For 7 crystals of space group C222_1 that contain phosphorus, the table gives the band gap and formation energy as PBEsol calculations in Quantum ESPRESSO 7.5 yield them. We derive the mean atomic mass from the formula rather than from the calculations.

| crystal | band gap (eV) | mean atomic mass (u) | formation energy (eV/atom) |
|---|---|---|---|
| AlPO4 | 5.548 | 20.33 | -2.697 |
| GaPO4 | 4.579 | 27.45 | -2.185 |
| AlGa2AsP2 | 1.349 | 50.55 | -0.418 |
| Al2BP3 | 0.881 | 26.28 | -0.395 |
| Al3SbAsP | 0.987 | 51.43 | -0.339 |
| AlGaIn3P5 | 1.092 | 59.60 | -0.303 |
| In3As2P | 0.000 | 87.55 | -0.198 |

The formation energy ranges from -2.697 eV/atom for AlPO4 to -0.198 eV/atom for In3As2P. On the whole, the mean atomic mass grows with the formation energy: where the formation energy is higher, the mean atomic mass is mostly higher too. Al2BP3 and GaPO4 run against this trend: Al2BP3 has the higher formation energy (-0.395 eV/atom against -2.185 eV/atom), yet its mean atomic mass is lower, 26.28 u against 27.45 u. Averaged over the 3 crystals that contain arsenic, the formation energy comes to -0.318 eV/atom, compared with -1.395 eV/atom for the rest.